Calculated maximum zone-centre phonon frequency without LO shift and lattice parameter c of crystals of space group P6_3/mmc that contain nitrogen

With HSE06 in the unnamed plane-wave code, the maximum zone-centre phonon frequency without LO shift and lattice parameter c were calculated for 6 crystals of space group P6_3/mmc that contain nitrogen. The table collects the results.

```
crystal,"max. phonon at Γ, no LO shift (cm⁻¹)",c (Å)
MgWN2,828,10.541
ZnWN2,772,10.756
LuTaN2,696,10.872
YTaN2,692,11.016
MoN,632,11.313
CdWN2,719,11.769
```

The largest lattice parameter c in the table belongs to CdWN2, at 11.769 Å, and the smallest to MgWN2, at 10.541 Å. Across the table, a smaller lattice parameter c is mostly found in crystals whose maximum zone-centre phonon frequency without LO shift is higher. One exception is CdWN2: its maximum zone-centre phonon frequency without LO shift is higher than that of YTaN2 (719 cm⁻¹ against 692 cm⁻¹), yet its lattice parameter c is larger, at 11.769 Å against 11.016 Å.